We calculated the defect formation energy, outward shift of the neighbours and maximum shift of a host atom of 7 point defects in crystals that contain platinum with PBEsol in VASP, and the table summarizes the results.

```
crystal,crystal structure,defect,defect formation energy (eV),mean outward shift of neighbours (Å),max. shift of a host atom (Å)
Al8Cd2NiPt,P2/m,"Al vacancy (next to 3 Cd and 1 Pt), cell of 23 atoms",0.4,-0.448,1.988
Zr2TiPtSi4,Pm,"Pt vacancy, cell of 31 atoms",2.0,-0.168,1.759
HfPtSi,half-Heusler,"Hf vacancy, cell of 23 atoms",5.3,-0.067,0.067
Pt6WMo2,C2/m,"Pt vacancy (next to 5 Mo and 7 Pt), cell of 26 atoms",2.6,-0.035,0.090
Al3CuPt,P3m1,"Cu-on-Al antisite (next to 6 Al, 3 Cu and 2 Pt), cell of 30 atoms",0.5,-0.031,0.123
LiMgPt4,P-6,"Pt-on-Mg antisite, cell of 36 atoms",1.8,-0.020,0.105
PtS2,–,"S vacancy, sheet, cell of 35 atoms",2.2,-0.013,0.049
```

Looking at the defect formation energy column, the largest value is 5.3 eV for the Hf vacancy in HfPtSi and the smallest is 0.4 eV for the Al vacancy in Al8Cd2NiPt. Crystals with a larger maximum shift of a host atom mostly have a lower defect formation energy, though this is a tendency and not a strict rule. The Pt vacancy in Zr2TiPtSi4 and the Cu-on-Al antisite in Al3CuPt go against this trend. The Pt vacancy in Zr2TiPtSi4 has the larger maximum shift of a host atom of the two (1.759 Å against 0.123 Å), yet its defect formation energy (2.0 eV) is higher than that of the Cu-on-Al antisite in Al3CuPt (0.5 eV). The defects are neutral, and their energies are for atoms exchanged with the pure elements.